Calculations with MACE-MPA-0 in MACE 0.3.16 gave the mean nearest-neighbour distance and formation energy of the 13 crystals that contain silver in this table. The mean atomic mass follows directly from the formula and is not a calculated value.

```
crystal            structure  mean nearest-neighbour distance (Å)  mean atomic mass (u)  formation energy (eV/atom)
InAgS2                Pna2_1                               2.5240                    72                     −0.4399
LaAgO3      cubic perovskite                               2.2140                    59                     −1.6196
Sc4Cu3AgO8              R-3m                               1.9526                    38                     −2.4673
Ta2Ag3                I4/mmm                               2.8134                   137                      0.3043
KNa2AgO2                I4mm                               2.2522                    37                     −1.0916
KAg2PS4                I-42m                               2.3406                    52                     −0.4915
MnAl2Ag               P4/mmm                               2.6369                    54                     −0.1775
LiTa2AgO6                R32                               2.0515                    57                     −2.4925
FeCo2Ni4Ag              Pmm2                               2.5077                    65                      0.1256
NiAgPt2                 R-3m                               2.6574                   139                     −0.0326
Ag2Te                 P2_1/c                               2.8871                   114                     −0.0816
Al8NiAgIr2              C222                               2.5446                    64                     −0.4410
CdAg2            cubic Laves                               2.9460                   109                      0.0310
```

As a tendency, the mean nearest-neighbour distance is larger where the formation energy is higher. FeCo2Ni4Ag breaks this tendency: its formation energy is higher than that of MnAl2Ag (0.1256 eV/atom against −0.1775 eV/atom), yet its mean nearest-neighbour distance is smaller (2.5077 Å against 2.6369 Å).